Table: maximum zone-centre phonon frequency without LO shift, formation energy and mean nearest-neighbour distance for crystals of four elements

We calculated the maximum zone-centre phonon frequency without LO shift, formation energy and mean nearest-neighbour distance of 18 crystals of four elements with PET-MAD-S 1.6+D3(BJ). The calculations used UPET. The table gives the results. The mean atomic mass comes straight from the formula. It is not an output of the calculations.

```
crystal              max. phonon at Γ, no LO shift (cm⁻¹)  formation energy (eV/atom)  mean nearest-neighbour distance (Å)  mean atomic mass (u)
Na4AgBr2F3 (Immm)                                  304.11                       -2.11                                 2.43                  41.7
Rb4SrSe2F2 (P4/mmm)                                258.45                       -1.81                                 2.86                  69.5
Y3Sc2InN6 (Pm)                                     627.33                       -1.78                                 2.30                  46.3
YSc2GaN4 (P2/m)                                    677.07                       -1.64                                 2.21                  38.1
Y2Sc3Ga2N7 (Imm2)                                  688.69                       -1.57                                 2.19                  39.3
ZrHf3Te3Se5 (Pm)                                   240.99                       -1.35                                 2.72                 117.0
AlGaAg2S4 (I-4)                                    429.86                       -0.82                                 2.33                  55.1
In2Cu2SeS3 (C2)                                    316.79                       -0.65                                 2.35                  66.5
Bi4Se3SI4 (Pm)                                     284.38                       -0.63                                 2.87                 134.4
K5AuSbP (P6_3mc)                                   339.03                       -0.56                                 3.01                  68.1
AlGa3P2N2 (Cm)                                     672.65                       -0.52                                 2.04                  40.8
K4Ag2BiAs (Amm2)                                   206.99                       -0.46                                 3.01                  82.0
Cd2Hg2Te3Se (Cm)                                   164.40                       -0.39                                 2.75                 136.0
GeSnSe2S2 (C2/m)                                   342.23                       -0.35                                 2.51                  68.9
As4Se3SI4 (Pm)                                     355.46                       -0.31                                 2.58                  89.7
CuBiAsCl (P3m1)                                    250.13                       -0.29                                 2.44                  95.7
Bi2Sb2Te5S (Pm)                                    219.89                       -0.23                                 2.94                 133.2
GaInAsN (P3m1)                                     646.19                       -0.17                                 2.19                  68.4
```

The mean atomic mass and the maximum zone-centre phonon frequency without LO shift tend to move in opposite directions in this table. A crystal with a higher mean atomic mass will most often have a lower maximum zone-centre phonon frequency without LO shift. A few may break the pattern. Not every pair follows the trend. For Bi4Se3SI4 the mean atomic mass is 134.4 u and the maximum zone-centre phonon frequency without LO shift is 284.38 cm⁻¹. For K4Ag2BiAs they are 82.0 u and 206.99 cm⁻¹. So Bi4Se3SI4 has the higher mean atomic mass, but its maximum zone-centre phonon frequency without LO shift is higher. Look at the 5 crystals that contain nitrogen. On average their maximum zone-centre phonon frequency without LO shift is 662.39 cm⁻¹. For all the others it is 285.59 cm⁻¹. Compare K5AuSbP and GaInAsN. Their mean atomic mass is nearly the same: 68.1 u and 68.4 u. Their maximum zone-centre phonon frequency without LO shift is clearly not: 339.03 cm⁻¹ and 646.19 cm⁻¹. Which crystal has the highest maximum zone-centre phonon frequency without LO shift? It is Y2Sc3Ga2N7, at 688.69 cm⁻¹. The lowest belongs to Cd2Hg2Te3Se, at 164.40 cm⁻¹.